Results for point defects in crystals that contain oxygen: maximum shift of a host atom, outward shift of the neighbours and defect formation energy

For 11 point defects in crystals that contain oxygen, the maximum shift of a host atom, outward shift of the neighbours and defect formation energy were calculated with PBEsol using VASP, and the results are gathered in the following table.

```
crystal	crystal structure	defect	max. shift of a host atom (Å)	mean outward shift of neighbours (Å)	defect formation energy (eV)
Ba4Nb2O9	P6_3/m	Ba vacancy (site 1 of 3), cell of 29 atoms	0.24	0.1	9.0
Ga2CuAgO4	P-6m2	Ga vacancy, cell of 31 atoms	0.17	0.1	7.6
MgZnO2	R-3m	O vacancy (next to 6 Mg), cell of 31 atoms	0.02	0.0	6.8
AlIn2Cu3O6	P-3m1	Cu-on-Al antisite, cell of 48 atoms	0.13	0.1	5.6
ZrHf2TiO8	Pm	O vacancy (next to 2 Hf and 1 Ti), cell of 23 atoms	0.15	0.0	5.3
ZrHf2NbO8	Amm2	O vacancy (site 4 of 6), cell of 23 atoms	0.38	-0.1	5.2
ZrHfSi2O8	I-4m2	Zr-on-Si antisite (site 2 of 2), cell of 36 atoms	0.52	0.2	1.6
AlCuMo2O8	P2	Al-on-Mo antisite (4-fold site), cell of 24 atoms	0.16	0.0	1.1
Ag5IO6	R-3c	I-on-Ag antisite (6-fold site), cell of 24 atoms	0.44	0.0	0.4
Y2O3	P-3m1	O vacancy (6-fold site), cell of 29 atoms	0.05	0.1	0.2
Li2TiO3	Immm	Ti-on-Li antisite, cell of 30 atoms	0.15	-0.1	-0.6
```

The maximum shift of a host atom offers little guidance as to the outward shift of the neighbours here, since the two show no clear connection across the table. The largest maximum shift of a host atom in the table is found for the Zr-on-Si antisite in ZrHfSi2O8, namely 0.52 Å, and the smallest for the O vacancy in MgZnO2, namely 0.02 Å. Averaging the maximum shift of a host atom separately gives 0.35 Å for the 3 crystals that contain zirconium and 0.17 Å for the rest of the table.